For this exercise I calculated the maximum atomic spin moment, formation energy and volume per atom of 8 crystals of space group I-4 with PBE+U, running VASP, and collected the results in the table below. Unlike the other columns, the mean atomic mass needs no calculation beyond the formula.

| crystal | max. spin moment of an atom (μB) | formation energy (eV/atom) | volume per atom (Å³) | mean atomic mass (u) |
|---|---|---|---|---|
| Na2TiMnF8 | 4.65 | −3.26 | 13.0 | 25.1 |
| RbCr4F13 | 2.92 | −2.86 | 14.6 | 30.0 |
| KCr4F13 | 2.91 | −2.84 | 12.1 | 27.4 |
| NaCr4F13 | 2.90 | −2.84 | 11.5 | 26.6 |
| TiMnAg2F8 | 4.64 | −2.63 | 14.1 | 39.2 |
| K2BaV4O12 | 0.00 | −2.54 | 18.7 | 32.2 |
| Rb2CaV4O12 | 0.00 | −2.54 | 18.9 | 31.9 |
| Gd8BiSb5 | 7.12 | −0.99 | 29.5 | 148.3 |

A higher mean atomic mass tends to come with a higher formation energy here, although the pattern is not strict. Not every pair fits. The formation energy of RbCr4F13 is lower than that of NaCr4F13 (−2.86 eV/atom against −2.84 eV/atom), although the mean atomic mass of RbCr4F13 is higher (30.0 u against 26.6 u). The 5 crystals that contain fluorine have a mean formation energy of −2.89 eV/atom. For the others the mean is −2.02 eV/atom. No crystal in the table has a formation energy above that of Gd8BiSb5 (−0.99 eV/atom) or below that of Na2TiMnF8 (−3.26 eV/atom).